### Crystals that contain titanium: Fermi velocity and density of states near the Fermi level

We calculated the Fermi velocity and density of states near the Fermi level of 8 crystals that contain titanium with LAK, using VASP 6.6.1. The results are listed below. Before the calculations, each structure was relaxed using PBEsol. The mean atomic mass was obtained from the formula and is not an output of the runs.

```
crystal           mean Fermi velocity (×10⁵ m/s)  mean atomic mass (u)  DOS within 0.2 eV of the Fermi level (states/eV per atom)
TiNbSi2 (Immm)                              6.03                 49.24                                                      0.414
TiRu2Mo (P4/mmm)                            4.90                 86.49                                                      0.640
HfTiSiN (R3m)                               4.85                 67.11                                                      0.532
TiCrCN (P4/mmm)                             4.74                 31.47                                                      0.335
TiVCN (R3m)                                 4.51                 31.21                                                      0.396
TiVC2 (R-3m)                                4.45                 30.71                                                      0.395
TiAu (Pmma)                                 3.75                122.42                                                      0.655
NaTiS2 (R-3m)                               3.13                 33.74                                                      0.629
```

Compared pair by pair, the crystal whose mean atomic mass is higher usually has the higher density of states near the Fermi level too. TiNbSi2 and NaTiS2 run counter to this tendency. The mean atomic mass of TiNbSi2 (49.24 u) exceeds that of NaTiS2 (33.74 u), whereas the density of states near the Fermi level of TiNbSi2 (0.414 states/eV per atom) is lower than that of NaTiS2 (0.629 states/eV per atom). The mean density of states near the Fermi level is 0.375 states/eV per atom among the 3 crystals that contain carbon and 0.574 states/eV per atom among the rest.